# Minimum optical phonon frequency, maximum zone-centre phonon frequency without LO shift and volume per atom for crystals that contain lanthanum

This table holds 9 crystals that contain lanthanum. Its columns give the minimum optical phonon frequency, maximum zone-centre phonon frequency without LO shift and volume per atom. All values came from MACE-MPA-0 calculations in MACE.

```
crystal             min. optical phonon at Γ (cm⁻¹)  max. phonon at Γ, no LO shift (cm⁻¹)  volume per atom (Å³)
LaAgTeS (P2_1/c)                              38.13                                237.06                25.730
La2AlGa3Ni2 (Cmmm)                            64.33                                299.57                20.046
La2ZrS2N2 (P-6m2)                             12.15                                316.27                20.665
LaFeSi (P4/nmm)                               83.50                                341.64                19.536
LaLu2TiO6 (P3m1)                             -50.28                                535.46                12.959
LaTi2FeO6 (I-42m)                           -152.80                                635.40                11.678
La2TiPbO6 (I4/m)                            -205.57                                703.19                14.983
LiLaZrTiO6 (P2/m)                           -257.30                                763.69                12.685
Sr2LaTaO6 (P4/mmm)                          -273.46                                792.77                16.467
```

Of all the crystals, LaAgTeS reached the largest volume per atom: 25.730 Å³. LaTi2FeO6 had the smallest volume per atom: 11.678 Å³. We saw a tendency in the table. Where the maximum zone-centre phonon frequency without LO shift was higher, the volume per atom was mostly smaller. Sr2LaTaO6 went against this. Its maximum zone-centre phonon frequency without LO shift was higher than that of LaTi2FeO6 (792.77 cm⁻¹ against 635.40 cm⁻¹). Yet its volume per atom was larger: 16.467 Å³ against 11.678 Å³. The 5 crystals that contain oxygen had a mean volume per atom of 13.754 Å³. The others averaged 21.494 Å³. Some frequencies in the table were negative. By convention, these marked imaginary modes. Such modes showed that this form of the structure was not stable.